Band gaps across crystals of space group P3m1 that contain nitrogen

The table collects r2SCAN results from GPAW for the band gaps of 14 crystals of space group P3m1 that contain nitrogen. The structures come from a prior relaxation with PBE. Only the mean atomic mass derives from the formula itself, not from the calculations.

| crystal | band gap (eV) | mean atomic mass (u) |
|---|---|---|
| TaMoN | 0.000 | 96.97 |
| GaBPN | 0.717 | 31.38 |
| ScAlIn2N4 | 1.211 | 44.70 |
| AlGa5PN5 | 0.000 | 39.72 |
| AlInBN3 | 1.192 | 32.44 |
| GaSbN2 | 0.294 | 54.87 |
| Al2GaSbN4 | 0.000 | 37.68 |
| ScAlGaN3 | 1.778 | 30.61 |
| GaAl3N4 | 3.850 | 25.84 |
| YAl3B2N6 | 2.575 | 22.96 |
| YAlN2 | 2.357 | 35.98 |
| Al3AsN2 | 0.000 | 30.65 |
| RuWN2 | 0.000 | 78.23 |
| ZrHfCN | 0.000 | 73.93 |

The data show a broad trend in which the band gap is smaller where the mean atomic mass is higher. ScAlIn2N4 departs from this trend: its mean atomic mass is higher than that of Al3AsN2 (44.70 u against 30.65 u), yet its band gap is larger (1.211 eV against 0.000 eV).

GaSbN2 also departs from the trend. It has the higher mean atomic mass (54.87 u against 37.68 u for Al2GaSbN4), yet its band gap is larger (0.294 eV against 0.000 eV). Although the mean atomic mass of ScAlGaN3 (30.61 u) is close to that of Al3AsN2 (30.65 u), the two differ clearly in band gap, with 1.778 eV and 0.000 eV.